The table lists the band gap and formation energy of 10 crystals of four elements, calculated with PBEsol in Quantum ESPRESSO 7.5. Unlike the other columns, the mean atomic mass follows directly from the formula.

| crystal | mean atomic mass (u) | band gap (eV) | formation energy (eV/atom) |
|---|---|---|---|
| Zr4CrC2N3 (I4/mmm) | 48 | 0.0 | -1.2644 |
| NbTlPb2O6 (Amm2) | 81 | 1.3 | -1.5588 |
| BaZr2SnO6 (Amm2) | 53 | 3.1 | -2.9415 |
| Sr2TaGaO6 (I4/m) | 52 | 4.2 | -2.8738 |
| Ti3Nb2WN6 (Cmmm) | 50 | 0.0 | -1.3882 |
| NaAgH2F4 (C2/m) | 26 | 2.4 | -1.8136 |
| YScAlN3 (P2/m) | 34 | 0.2 | -1.5802 |
| Na2TaNbO6 (C2) | 42 | 3.9 | -2.5897 |
| Li3TaNb2O9 (Cm) | 35 | 2.7 | -2.5954 |
| AlIn4Sb2As3 (R3m) | 95 | 0.0 | -0.1423 |

The mean band gap is 3.6 eV among the 3 crystals that contain tantalum and 1.0 eV among the others. Crystals with a higher formation energy tend to have a smaller band gap. The tendency does not hold for NbTlPb2O6 and YScAlN3. Although NbTlPb2O6 has the higher formation energy, -1.5588 eV/atom compared with -1.5802 eV/atom, its band gap of 1.3 eV is larger than the 0.2 eV of YScAlN3.